This table lists the density and volume per atom of 11 crystals of space group Aem2. All values were calculated with SevenNet-l3i5 in SevenNet.

```json
[
  {"crystal": "Cu2HgSnTe4", "density (g/cm³)": 6.4, "volume per atom (Å³)": 31.058},
  {"crystal": "ZnCu2GeTe4", "density (g/cm³)": 5.7, "volume per atom (Å³)": 28.253},
  {"crystal": "Mg6BiSbAs2", "density (g/cm³)": 3.8, "volume per atom (Å³)": 27.436},
  {"crystal": "CdGeAs2", "density (g/cm³)": 5.2, "volume per atom (Å³)": 26.523},
  {"crystal": "AlGaAg2Se4", "density (g/cm³)": 5.0, "volume per atom (Å³)": 25.895},
  {"crystal": "InAgS2", "density (g/cm³)": 4.7, "volume per atom (Å³)": 25.508},
  {"crystal": "GaCuHg2S4", "density (g/cm³)": 6.0, "volume per atom (Å³)": 22.749},
  {"crystal": "La2TeSO2", "density (g/cm³)": 5.9, "volume per atom (Å³)": 21.984},
  {"crystal": "TaNbW2Mo2", "density (g/cm³)": 13.8, "volume per atom (Å³)": 16.737},
  {"crystal": "BaTiSnPbO6", "density (g/cm³)": 6.5, "volume per atom (Å³)": 15.489},
  {"crystal": "GaH3NF3", "density (g/cm³)": 3.1, "volume per atom (Å³)": 9.505}
]
```

The volume per atom and the density do not follow each other in any clear way here. To get the density, divide the mean atomic mass (in u) by the volume per atom (in Å³) and multiply by 1.6605. The result is in g/cm³. The volume per atom ranges from 9.505 Å³ for GaH3NF3 to 31.058 Å³ for Cu2HgSnTe4.